This table holds calculated volume per atom and density of states near the Fermi level for 9 crystals of space group Amm2. The method was RPBE, run in SIESTA. Bear in mind that the mean atomic mass is not a computed value. The formula fixes it.

```
crystal	volume per atom (Å³)	mean atomic mass (u)	DOS within 0.2 eV of the Fermi level (states/eV per atom)
La2CdSn	33.6	127.23	1.347
In3B5C	13.4	45.61	0.239
La2GaCd	30.7	114.99	1.120
Mg3B5C	9.5	15.44	0.152
NiIrSi	13.3	93.00	0.809
Mo2SiGe3	15.4	72.98	0.209
HfTi3N2	13.5	58.35	0.503
Ti3CoPd2Ge3	15.7	70.36	0.787
W2SiGe3	15.4	102.28	0.255
```

La2CdSn has the highest density of states near the Fermi level in the table, at 1.347 states/eV per atom. Mg3B5C has the lowest density of states near the Fermi level, at 0.152 states/eV per atom. Crystals with a higher mean atomic mass tend to have a higher density of states near the Fermi level as well. The rule is not strict. Compare Mo2SiGe3 and HfTi3N2. Mo2SiGe3 has the higher mean atomic mass, 72.98 u against 58.35 u. But its density of states near the Fermi level, 0.209 states/eV per atom, is lower than the 0.503 states/eV per atom of HfTi3N2.

RPBE tends to overestimate volumes slightly. This makes the densities slightly too low.